# Crystals that contain antimony, with minimum direct gaps

We calculated the minimum direct gaps of 8 crystals that contain antimony with LAK, using VASP 6.6.1. The table collects the results. All structures were first relaxed with PBEsol. The calculations here then started from them. Mean atomic mass is given for reference. It is determined by the formula, not computed.

\begin{tabular}{lrr}
\hline
crystal & mean atomic mass (u) & minimum direct gap (eV) \\
\hline
Al2Ga3Sb5 (R3m) & 87.19 & 0.874 \\
TaVSb2O10 (Amm2) & 45.39 & 2.097 \\
GaSb2N3 (Cm) & 59.21 & 1.252 \\
AlIn2Sb2P (Imm2) & 88.52 & 0.798 \\
TaPb2SbO6 (Amm2) & 81.31 & 1.244 \\
Li4YSbO6 (C2) & 27.87 & 4.789 \\
GaAlSb2 (P3m1) & 85.06 & 0.871 \\
Zn2SbAsO7 (C2/m) & 39.95 & 2.457 \\
\hline
\end{tabular}

- The minimum direct gap ranges from 0.798 eV for AlIn2Sb2P up to 4.789 eV for Li4YSbO6.
- Crystals with a higher mean atomic mass mostly have a smaller minimum direct gap.
- GaAlSb2 and Al2Ga3Sb5 are one counterexample. The mean atomic mass of Al2Ga3Sb5 (87.19 u) is higher than that of GaAlSb2 (85.06 u), but the minimum direct gap of Al2Ga3Sb5 (0.874 eV) is larger than that of GaAlSb2 (0.871 eV).
- Mean minimum direct gap: 2.647 eV for the 4 crystals that contain oxygen, 0.949 eV for all others.